**Calculated minimum direct gap and ionisation energy of films with (11-20) faces**

The table lists the minimum direct gap and ionisation energy of 6 films with (11-20) faces, calculated with HSE06+D3(BJ) in VASP. Before these calculations, the structures were relaxed using PBEsol.

| crystal | crystal structure | film | minimum direct gap (eV) | ionisation energy (eV) |
|---|---|---|---|---|
| CdZnS2(11-20) | P3m1 | 3.9 Å | 3.8 | 6.91 |
| Al2PN(11-20) | P3m1 | 3.5 Å | 3.7 | 6.38 |
| LiInTe2(11-20) | P3m1 | 6.8 Å | 2.1 | 5.97 |
| SrCaO2(11-20) | P-6m2 | 6.8 Å | 1.8 | 2.95 |
| GaInSb2(11-20) | R3m | 8.9 Å | 1.5 | 4.91 |
| Zn2Si2BiSb2As(11-20) | – | 8 Å, Bi at the surface | 0.8 | 4.73 |

- The ionisation energy ranges from 2.95 eV for SrCaO2(11-20) to 6.91 eV for CdZnS2(11-20).
- Broadly, minimum direct gap and ionisation energy rise together, so a larger minimum direct gap usually means a higher ionisation energy.
- Compare SrCaO2(11-20) and GaInSb2(11-20): the minimum direct gap is 1.8 eV against 1.5 eV, so larger for SrCaO2(11-20), but the ionisation energy of SrCaO2(11-20), 2.95 eV, is lower than the 4.91 eV of GaInSb2(11-20).